### Computed work function and density of states near the Fermi level of films with (110) faces

Each row is one of 7 films with (110) faces. The columns hold the work function and density of states near the Fermi level. We calculated them in GPAW with local orbitals with PW91. The geometry of each crystal was relaxed earlier, using PBEsol.

| crystal | crystal structure | film | work function (eV) | DOS within 0.2 eV of the Fermi level (states/eV per atom) |
|---|---|---|---|---|
| AlFe(110) | CsCl type | 6.0 Å | 4.7 | 1.232 |
| Al3Fe2(110) | – | 7 Å, Fe at the surface | 4.7 | 0.927 |
| Al3Ag2(110) | – | 7 Å, Ag at the surface | 4.4 | 0.345 |
| Li3Zn2Ag5(110) | – | 11 Å, Zn at the surface | 4.3 | 0.353 |
| Al(110) | – | 7 Å, Al at the surface | 3.9 | 0.383 |
| Al3In2(110) | – | 7 Å, In at the surface | 3.9 | 0.494 |
| LiAg(110) | – | 11 Å, Li at the surface | 3.5 | 0.303 |

Of all crystals here, AlFe(110) has the highest density of states near the Fermi level: 1.232 states/eV per atom. LiAg(110) has the lowest density of states near the Fermi level: 0.303 states/eV per atom. In most cases a larger work function goes with a higher density of states near the Fermi level. The tendency does not always hold. For Al3Ag2(110) the work function is 4.4 eV, for Al3In2(110) it is 3.9 eV. The density of states near the Fermi level of Al3Ag2(110) is 0.345 states/eV per atom, which is lower than the 0.494 states/eV per atom of Al3In2(110).